### Computed values for crystals that contain indium: longitudinal speed of sound, Young's modulus and Poisson's ratio

The table lists the longitudinal speed of sound, Young's modulus and Poisson's ratio of 11 crystals that contain indium. All values were calculated with PBE in VASP 6.6.1.

| crystal | longitudinal speed of sound (km/s) | Young's modulus (GPa) | Poisson's ratio |
|---|---|---|---|
| AlIn2AsP2 (P3m1) | 5.0 | 84.56 | 0.270 |
| In4AsN3 (P-43m) | 4.7 | 99.06 | 0.321 |
| InFeO3 (cubic perovskite) | 6.2 | 172.69 | 0.327 |
| ScAl2InO6 (R3) | 7.8 | 241.90 | 0.267 |
| ScAlInN3 (P-3m1) | 7.9 | 307.29 | 0.241 |
| Ga2InN3 (Imm2) | 6.4 | 207.00 | 0.272 |
| YAl2InO6 (R3) | 7.3 | 199.95 | 0.309 |
| Al2GaIn3N6 (P31m) | 6.6 | 188.26 | 0.286 |
| ZrIn3N4 (Pm-3m) | 5.7 | 172.12 | 0.325 |
| Al2In2AsP3 (Cmm2) | 5.5 | 92.78 | 0.270 |
| Ga2InAs2P (Imm2) | 4.7 | 92.39 | 0.246 |

When the crystals are compared, a higher longitudinal speed of sound is usually matched by a higher Young's modulus. One exception is AlIn2AsP2 compared with In4AsN3: AlIn2AsP2 has the higher longitudinal speed of sound of the two (5.0 km/s against 4.7 km/s), yet its Young's modulus is lower (84.56 GPa against 99.06 GPa).

A mean Young's modulus of 92.20 GPa is obtained for the 4 crystals that contain arsenic. The remaining crystals give 212.74 GPa. At the top of the range in Young's modulus stands ScAlInN3, with 307.29 GPa. At the bottom stands AlIn2AsP2, with 84.56 GPa.